The table lists the formation energy, heat capacity at 300 K, elastic constant C11 and maximum zone-centre phonon frequency without LO shift of 11 crystals with the zinc-blende structure. I calculated all values with PET-OMAD-S in UPET.

```
crystal  formation energy (eV/atom)  isobaric heat capacity at 300 K (J/(K·mol of atoms))  C11 (GPa)  max. phonon at Γ, no LO shift (cm⁻¹)
BSb                            0.36                                                  18.9      168.1                                590.51
InSb                          −0.08                                                  24.2       69.5                                175.30
AlSb                          −0.12                                                  22.8       74.4                                309.30
GaSb                          −0.12                                                  23.9       70.7                                214.15
InP                           −0.20                                                  22.6       90.4                                294.91
CuI                           −0.25                                                  24.6       60.1                                143.57
ZnTe                          −0.40                                                  24.2       69.0                                183.77
CdSe                          −0.57                                                  24.1       62.0                                166.68
GaN                           −0.61                                                  18.0      260.4                                530.31
ZnS                           −0.83                                                  22.6      102.3                                277.99
AlN                           −1.47                                                  15.5      282.2                                646.30
```

At the top of the heat capacity at 300 K range is CuI with 24.6 J/(K·mol of atoms), and at the bottom is AlN with 15.5 J/(K·mol of atoms). Where the elastic constant C11 is higher, the heat capacity at 300 K is mostly lower. An exception to this is InSb. Its elastic constant C11 (69.5 GPa) is higher than that of CdSe (62.0 GPa), yet its heat capacity at 300 K (24.2 J/(K·mol of atoms)) is higher than the 24.1 J/(K·mol of atoms) of CdSe.